**Computed transverse speed of sound, maximum zone-centre phonon frequency without LO shift and volume per atom: crystals that contain chromium**

For 16 crystals that contain chromium, transverse speed of sound, maximum zone-centre phonon frequency without LO shift and volume per atom were calculated with PET-OMat-S in UPET and are tabulated below. Whether every one of these crystals can be made is not shown by such calculations. Some exist only on paper.

| crystal | transverse speed of sound (km/s) | max. phonon at Γ, no LO shift (cm⁻¹) | volume per atom (Å³) |
|---|---|---|---|
| MnCrB8 (C2/m) | 7.2 | 925.1 | 7.337 |
| Nb2Cr2SiC3 (P3m1) | 4.1 | 655.8 | 11.273 |
| Ta2Nb2CrN5 (P-6m2) | 4.1 | 653.6 | 10.578 |
| CrCuGe2O6 (R3) | 3.7 | 635.5 | 10.277 |
| La2CrFeO6 (Fm-3m) | 3.6 | 633.6 | 12.213 |
| Hf2CrCN2 (P3m1) | 3.5 | 631.1 | 10.966 |
| CrMo3N4 (P2/m) | 4.9 | 619.0 | 9.639 |
| Ti4CrN3 (P6_3/mmc) | 4.3 | 577.4 | 11.131 |
| HfCrN2 (P3m1) | 2.4 | 573.5 | 12.758 |
| TiCrN2 (P-3m1) | 4.9 | 570.4 | 9.205 |
| TiCrMoN3 (P3m1) | 3.6 | 563.4 | 9.491 |
| Zr4NbCrN6 (P-3m1) | 4.2 | 522.1 | 11.333 |
| Cr2CdS4 (spinel) | 2.4 | 370.7 | 19.612 |
| MgCr4Ga (P4/nmm) | 3.3 | 320.8 | 13.540 |
| MnCr2Ni2Pt3 (Cmmm) | 2.7 | 241.1 | 13.475 |
| ZnCrSe2 (P3m1) | 1.5 | 224.1 | 24.076 |

Of all entries, MnCrB8 has the highest transverse speed of sound, at 7.2 km/s, and ZnCrSe2 the lowest, at 1.5 km/s. Broadly, a crystal with a larger volume per atom has a lower transverse speed of sound. An exception: Ti4CrN3 has the larger volume per atom (11.131 Å³ against 9.491 Å³ for TiCrMoN3) but a higher transverse speed of sound (4.3 km/s against 3.6 km/s).